## Crystals that contain oxygen: volume per atom, minimum direct gap and formation energy

We calculated the volume per atom, minimum direct gap and formation energy of 14 crystals that contain oxygen with r2SCAN, using VASP 6.6.1, and the results are listed below. The mean atomic mass in the table is not a calculated result. It follows directly from the formula.

<table>
<tr><th>crystal</th><th>structure</th><th>volume per atom (Å³)</th><th>minimum direct gap (eV)</th><th>mean atomic mass (u)</th><th>formation energy (eV/atom)</th></tr>
<tr><td>ScAlIn2O6</td><td>P-6m2</td><td>11.9</td><td>3.086</td><td>39.76</td><td>−2.6714</td></tr>
<tr><td>Rb2HgO2</td><td>I4/mmm</td><td>24.5</td><td>2.518</td><td>80.70</td><td>−1.1616</td></tr>
<tr><td>Hf2N2O</td><td>I4/mmm</td><td>17.2</td><td>2.703</td><td>80.20</td><td>−2.5368</td></tr>
<tr><td>Ba4NbInO8</td><td>C2/m</td><td>16.6</td><td>3.286</td><td>63.22</td><td>−2.9268</td></tr>
<tr><td>Na2TaNbO6</td><td>P4/mmm</td><td>12.5</td><td>2.386</td><td>41.58</td><td>−2.7647</td></tr>
<tr><td>HfSiGe2O8</td><td>Pm</td><td>9.7</td><td>2.531</td><td>39.99</td><td>−2.5423</td></tr>
<tr><td>CaLaScO4</td><td>I4mm</td><td>14.8</td><td>2.856</td><td>41.13</td><td>−3.0276</td></tr>
<tr><td>CsCuO</td><td>I4/mmm</td><td>24.6</td><td>1.330</td><td>70.82</td><td>−1.0873</td></tr>
<tr><td>ZrTiO4</td><td>I-4m2</td><td>12.9</td><td>2.945</td><td>33.85</td><td>−3.5187</td></tr>
<tr><td>Li2PbO2</td><td>C2/c</td><td>14.3</td><td>2.998</td><td>50.62</td><td>−1.6064</td></tr>
<tr><td>KAlMo2O8</td><td>P-3m1</td><td>15.6</td><td>4.314</td><td>32.16</td><td>−2.4852</td></tr>
<tr><td>MgZnAl4O8</td><td>Cm</td><td>9.7</td><td>4.087</td><td>23.26</td><td>−2.9708</td></tr>
<tr><td>Li2SO4</td><td>P2_1/c</td><td>11.5</td><td>7.030</td><td>15.71</td><td>−2.1046</td></tr>
<tr><td>TaPbNO2</td><td>P4/mmm</td><td>13.4</td><td>0.873</td><td>86.83</td><td>−1.7636</td></tr>
</table>

On the whole, a larger volume per atom goes with a higher mean atomic mass in this table. Expect some exceptions. Not every pair follows this. For KAlMo2O8 the volume per atom is 15.6 Å³ and the mean atomic mass is 32.16 u. For Na2TaNbO6 they are 12.5 Å³ and 41.58 u. So the larger volume per atom here comes with the lower mean atomic mass. Likewise, Ba4NbInO8 and TaPbNO2 do not follow the pattern. Although the volume per atom of Ba4NbInO8 (16.6 Å³) is larger than that of TaPbNO2 (13.4 Å³), the mean atomic mass of Ba4NbInO8 (63.22 u) is lower than that of TaPbNO2 (86.83 u).